**Young's modulus, lattice parameter a and density in crystals of the Cu3Au type**

Calculations with rev-vdW-DF2 in CP2K 2026.2 gave the Young's modulus, lattice parameter a and density of 17 crystals of the Cu3Au type. The table shows the results.

\begin{tabular}{lrrr}
\hline
crystal & Young's modulus (GPa) & a (Å) & density (g/cm³) \\
\hline
Cu3Pt & 152.0 & 3.727 & 12.373 \\
TaPd3 & 156.9 & 3.950 & 13.482 \\
InIr3 & 239.3 & 3.974 & 18.301 \\
AgPt3 & 189.2 & 3.984 & 18.205 \\
Pd3Sn & 148.6 & 4.051 & 10.943 \\
LuPd3 & 173.4 & 4.054 & 12.319 \\
Ag3Pt & 103.8 & 4.079 & 12.691 \\
YPd3 & 155.4 & 4.104 & 9.803 \\
Pd3Pb & 123.0 & 4.114 & 12.557 \\
LuAl3 & 153.0 & 4.172 & 5.851 \\
LuGa3 & 97.4 & 4.186 & 8.695 \\
LaPd3 & 128.4 & 4.225 & 10.088 \\
LuIn3 & 64.0 & 4.580 & 8.980 \\
LuMg3 & 38.5 & 4.601 & 4.226 \\
LaIn3 & 72.6 & 4.783 & 7.338 \\
LaSn3 & 60.7 & 4.876 & 7.090 \\
LaPb3 & 48.8 & 5.005 & 10.074 \\
\hline
\end{tabular}

- In most cases, a higher Young's modulus comes with a smaller lattice parameter a.
- An exception is LuPd3. Its Young's modulus of 173.4 GPa is higher than the 152.0 GPa of Cu3Pt. Its lattice parameter a of 4.054 Å is larger than the 3.727 Å of Cu3Pt.
- YPd3 likewise goes against the tendency when set beside Pd3Sn. Its Young's modulus of 155.4 GPa exceeds the 148.6 GPa of Pd3Sn. However, the lattice parameter a of YPd3 is larger: 4.104 Å, against 4.051 Å for Pd3Sn.
- Crystals that contain lanthanum number 4. On average their Young's modulus is 77.6 GPa, against 138.0 GPa for the others.
- In the series LuAl3 153.0 GPa, LuGa3 97.4 GPa, LuIn3 64.0 GPa, one element moves down its group. The Young's modulus decreases with each step.